### A table of change in volume per atom and distance to the site's neighbours for point defects in crystals that contain oxygen

This table gives calculated values of change in volume per atom and distance to the site's neighbours for 8 point defects in crystals that contain oxygen. The calculations were done with PBEsol in the unnamed plane-wave code.

| crystal | crystal structure | defect | change in volume (%) | mean distance to neighbours (Å) |
|---|---|---|---|---|
| Ba5Ta4O15 | P-3m1 | Y-doped, cell of 24 atoms | -2.05 | 2.7591 |
| ZrO2 | Pca2_1 | 12.5% Nb | -0.90 | 2.1083 |
| Gd2O3 | P-3m1 | Y-doped, cell of 30 atoms | -0.37 | 2.3650 |
| TiO2 | Imma | 5% N, +3% biaxial strain in the (100) plane | 0.61 | 1.9998 |
| HfSn3O8 | C222 | Sb-doped, cell of 48 atoms | 0.74 | 2.0590 |
| LiInO2 | I4_1/amd | 25% Mg | 2.09 | 2.1360 |
| CdHClO | P6_3mc | F-doped, cell of 32 atoms | 3.63 | 1.0288 |
| MnInO3 | P6_3/mmc | 25% Sn | 5.77 | 2.0453 |

The largest change in volume per atom in this table is that of MnInO3 with 25% Sn, 5.77 %, while the smallest is that of Y-doped Ba5Ta4O15, -2.05 %. There is a tendency here: the larger the change in volume per atom, the smaller the distance to the site's neighbours. It does not hold for every pair. Not every pair follows this. The distance to the site's neighbours of LiInO2 with 25% Mg (2.1360 Å) is larger than that of TiO2 with 5% N (1.9998 Å), even though LiInO2 with 25% Mg has a larger change in volume per atom, 2.09 % against 0.61 %.